Mean nearest-neighbour distance, ionisation energy and minimum direct gap in a set of films that contain oxygen

Here are 10 films that contain oxygen. For each one the table gives the mean nearest-neighbour distance, ionisation energy and minimum direct gap. These are calculated values, from r2SCAN+D4 runs in the unnamed code.

| crystal | crystal structure | film | mean nearest-neighbour distance (Å) | ionisation energy (eV) | minimum direct gap (eV) |
|---|---|---|---|---|---|
| Ga2O3(11-20) | R-3 | 7.6 Å | 1.8351 | 7.98 | 2.82 |
| Li3Al2GaO6(010) | C2/m | 8.5 Å | 1.8791 | 6.27 | 4.11 |
| LaCuO2(10-10) | R-3m | 6.7 Å | 1.8799 | 3.84 | 0.38 |
| MgO(11-20) | wurtzite | 9.9 Å | 1.9317 | 5.86 | 3.80 |
| KAg2AsO4(100) | I-42m | 5.9 Å | 1.9460 | 5.56 | 1.32 |
| SrZnO2(010) | Pnma | 8.3 Å | 2.0220 | 4.28 | 2.01 |
| In2O3(0001) | R-3c | 7.3 Å | 2.0603 | 6.72 | 2.12 |
| Th2CeO6(001) | Immm | 11.7 Å | 2.3061 | 4.66 | 2.00 |
| Sr3SiO(001) | Pnma | 10.6 Å | 2.6333 | 1.88 | 0.27 |
| Ba2Sr2P2O(100) | I4/mmm | 9.6 Å | 2.7730 | 2.23 | 0.92 |

Li3Al2GaO6(010) has the largest minimum direct gap in the table, at 4.11 eV. Sr3SiO(001) has the smallest minimum direct gap, at 0.27 eV. Compare the ionisation energy with the minimum direct gap. In most cases the crystal whose ionisation energy is higher also has the larger minimum direct gap. Compare Ga2O3(11-20) and Li3Al2GaO6(010). Ga2O3(11-20) has the higher ionisation energy, 7.98 eV against 6.27 eV. But its minimum direct gap, 2.82 eV, is smaller than the 4.11 eV of Li3Al2GaO6(010). Likewise, compare KAg2AsO4(100) with SrZnO2(010). With 5.56 eV, KAg2AsO4(100) has the higher ionisation energy, while SrZnO2(010) has 4.28 eV. Still, the minimum direct gap of KAg2AsO4(100) is smaller: 1.32 eV, whereas SrZnO2(010) has 2.01 eV. The mean minimum direct gap is 1.07 eV for the 3 crystals that contain strontium, and 2.36 eV for the rest.